**Computed density and volume per atom of crystals that contain silicon**

We computed density and volume per atom with optB88-vdW in CP2K for 7 crystals that contain silicon, and the table gives the results. The formula alone gives the mean atomic mass, so that column does not depend on the calculations.

| crystal | structure | density (g/cm³) | volume per atom (Å³) | mean atomic mass (u) |
|---|---|---|---|---|
| SiSeS | Pbcm | 2.898 | 26.6 | 46.4 |
| BaMg2Si2 | I4/mmm | 3.340 | 24.1 | 48.4 |
| SiGe3 | P-4m2 | 4.398 | 23.2 | 61.5 |
| TaSi5Ge4C2 | Pm | 5.186 | 17.0 | 53.0 |
| PtSi2 | fluorite | 8.376 | 16.6 | 83.8 |
| PdPtSi2 | Pmc2_1 | 9.569 | 15.5 | 89.4 |
| Nb2Si2C3 | I4/mmm | 5.718 | 11.5 | 39.7 |

Looking at the volume per atom, SiSeS sits at the top with 26.6 Å³, while Nb2Si2C3 is at the bottom with 11.5 Å³. The volume per atom and the density tend to move in opposite directions: where the volume per atom is larger, the density is mostly lower. The tendency does not hold for PtSi2 compared with Nb2Si2C3. Although the volume per atom of PtSi2 is larger, at 16.6 Å³ against 11.5 Å³, its density of 8.376 g/cm³ is higher than the 5.718 g/cm³ of Nb2Si2C3. The mean atomic mass is 83.8 u for PtSi2 and 39.7 u for Nb2Si2C3. These heavier atoms are what make PtSi2 the denser crystal, despite its larger volume per atom.